Crystals that contain nitrogen compared by density of states near the Fermi level and mean nearest-neighbour distance

For 9 crystals that contain nitrogen, we calculated density of states near the Fermi level and mean nearest-neighbour distance with WC, using Quantum ESPRESSO 7.5. The results are given in the following table. The mean atomic mass listed in the table is not a calculated result. It follows directly from the chemical formula.

```
crystal     structure  DOS within 0.2 eV of the Fermi level (states/eV per atom)  mean atomic mass (u)  mean nearest-neighbour distance (Å)
VMoN2           P-3m1                                                       0.47                 43.73                                 2.08
B2AsN             R3m                                                       0.05                 27.64                                 1.72
NbCrN2           Pmm2                                                       0.46                 43.23                                 2.10
GaBiN2         P4/mmm                                                       0.27                 76.68                                 2.37
Ta2Nb2CN         P3m1                                                       0.38                 95.62                                 2.17
WN            WC type                                                       0.51                 98.92                                 2.19
RuN       zinc blende                                                       0.61                 57.54                                 1.95
TaWCN           P-6m2                                                       0.18                 97.70                                 2.19
Ga3SbN4         P-43m                                                       0.26                 48.37                                 2.02
```

The mean nearest-neighbour distance and the mean atomic mass tend to rise together: a larger mean nearest-neighbour distance usually comes with a higher mean atomic mass. An exception is found in NbCrN2 and RuN. The mean nearest-neighbour distance is 2.10 Å for NbCrN2 and 1.95 Å for RuN, so NbCrN2 has the larger mean nearest-neighbour distance, while its mean atomic mass, 43.23 u, is lower than that of RuN, 57.54 u. At the upper end of the mean nearest-neighbour distance column stands GaBiN2 with 2.37 Å. At the lower end stands B2AsN with 1.72 Å.